## Computed band gaps for crystals of space group P-4m2 that contain germanium

The table collects the calculated band gaps of 9 crystals of space group P-4m2 that contain germanium, obtained with HSE06@PBE as implemented in GPAW. The calculations were carried out on structures that had already been relaxed with r2SCAN. It should be kept in mind that the mean atomic mass follows from the formula and is not a calculated result.

```
crystal        band gap (eV)  mean atomic mass (u)
Hf4SiGeSn2O16           5.00                    55
Si3GeO8                 6.77                    24
HfGeO4                  2.69                    53
GeSiC2                  2.31                    31
ZrGeO4                  2.58                    38
SiGe3                   0.86                    61
Si7Ge                   1.08                    34
ZrGe3O8                 3.10                    36
Zr2Hf4SiGeO16           5.64                    52
```

The band gap is largest for Si3GeO8 (6.77 eV) and smallest for SiGe3 (0.86 eV). Within this set, the mean atomic mass cannot be inferred from the band gap, as no clear trend connects the two. A mean band gap of 4.30 eV is obtained for the 6 crystals that contain oxygen, and one of 1.42 eV for the rest.